Band gap, density and mean nearest-neighbour distance across crystals that contain sodium

We report band gap, density and mean nearest-neighbour distance of 10 crystals that contain sodium, all computed with r2SCAN using VASP.

| crystal | structure | band gap (eV) | density (g/cm³) | mean nearest-neighbour distance (Å) |
|---|---|---|---|---|
| NaAgCl2 | R-3m | 3.1 | 3.883 | 2.782 |
| Na3LiI4 | Pm-3m | 4.6 | 3.767 | 3.180 |
| BaNaTiBiO6 | F-43m | 1.1 | 6.398 | 2.157 |
| Na2Si2O5 | Ccc2 | 5.1 | 2.458 | 1.760 |
| Na2Se3 | Cmc2_1 | 0.8 | 3.815 | 2.661 |
| NaMoO3 | cubic perovskite | 0.0 | 4.787 | 2.095 |
| Na2TeO3 | Pma2 | 2.9 | 3.861 | 2.014 |
| NaZnF3 | cubic perovskite | 4.0 | 3.814 | 2.158 |
| NaBC | P6_3/mmc | 1.4 | 2.682 | 1.959 |
| NaAgO | half-Heusler | 0.0 | 5.572 | 2.422 |

A higher density tends to go with a smaller band gap. The trend does not hold for NaAgCl2 and Na2Se3: with a higher density (3.883 g/cm³ against 3.815 g/cm³), NaAgCl2 has a larger band gap (3.1 eV against 0.8 eV). For Na2Se3 and NaZnF3, the densities are close (3.815 g/cm³, 3.814 g/cm³), the band gaps distinctly apart (0.8 eV, 4.0 eV).